### Table of substitution energy, change in volume per atom and density of states near the Fermi level for point defects in crystals that contain silver

This table holds 8 point defects in crystals that contain silver. For each one it gives the substitution energy, change in volume per atom and density of states near the Fermi level, as calculated with PBE in Quantum ESPRESSO.

\begin{tabular}{lrrrrr}
\hline
crystal & crystal structure & defect & substitution energy (eV) & change in volume (\%) & DOS within 0.4 eV of the Fermi level (states/eV per atom) \\
\hline
Lu2AgIrBi2 & R3m & Ru-doped, cell of 24 atoms & 0.8 & -0.10 & 0.221 \\
Al2NiAgRu & I4mm & Ir-doped, cell of 25 atoms & -0.8 & 0.21 & 0.449 \\
In4CuAg & I422 & Mg-doped, cell of 24 atoms & 0.0 & 0.94 & 0.384 \\
CaAg & Cmcm & Cu-doped, cell of 24 atoms & 0.5 & -1.06 & 0.555 \\
Ag & fcc & Li-doped, cell of 27 atoms & -0.6 & -0.50 & 0.305 \\
ScAg & CsCl type & Zr-doped, cell of 32 atoms & 0.8 & 0.07 & 1.043 \\
MgAgSb & P4/nmm & Bi-doped, cell of 24 atoms & 0.2 & 0.77 & 0.319 \\
MgAg & P4/mmm & Au-doped, +1.5\% biaxial strain in the (001) plane, cell of 32 atoms & -0.8 & -0.23 & 0.320 \\
\hline
\end{tabular}

The change in volume per atom is largest for Mg-doped In4CuAg (0.94 %) and smallest for Cu-doped CaAg (-1.06 %). The change in volume per atom does not follow the substitution energy in any clear way here. All defects here carry no charge. The energies assume that atoms are exchanged with the pure elements.